# Calculated electron affinity and band gap of single layers

I ran LAK calculations in VASP for 15 single layers, and the table below gives the electron affinity and band gap that came out of them. The crystal structures themselves had been relaxed beforehand with PBEsol.

| crystal | electron affinity (eV) | band gap (eV) |
|---|---|---|
| Pb2SO | 2.8 | 1.467 |
| GaSe | 3.2 | 2.949 |
| Al8Te2Se5S | 3.5 | 2.307 |
| GaIn5Te5Se | 3.9 | 1.734 |
| CuTe2Cl | 4.0 | 1.126 |
| CuTe2Br | 4.0 | 1.158 |
| CuTe2I | 4.0 | 1.156 |
| HgBiSeS2 | 4.1 | 1.065 |
| ZrHfSe4 | 5.0 | 0.882 |
| HfS2 | 5.0 | 1.817 |
| ZrHfSe2S2 | 5.2 | 0.949 |
| HfSnN2Cl2 | 5.2 | 2.205 |
| Hf2SnSe3S3 | 5.2 | 1.082 |
| Hf3SnS8 | 6.1 | 0.871 |
| NiRuCl6 | 6.1 | 0.488 |

The band gap ranges from 0.488 eV for NiRuCl6 up to 2.949 eV for GaSe. The electron affinity tends to move opposite to the band gap, in the sense that crystals whose band gap is larger mostly have a smaller electron affinity. An example that does not follow the pattern is HfSnN2Cl2, whose band gap of 2.205 eV exceeds the 1.126 eV of CuTe2Cl, while the electron affinity of HfSnN2Cl2 (5.2 eV) is larger than that of CuTe2Cl (4.0 eV).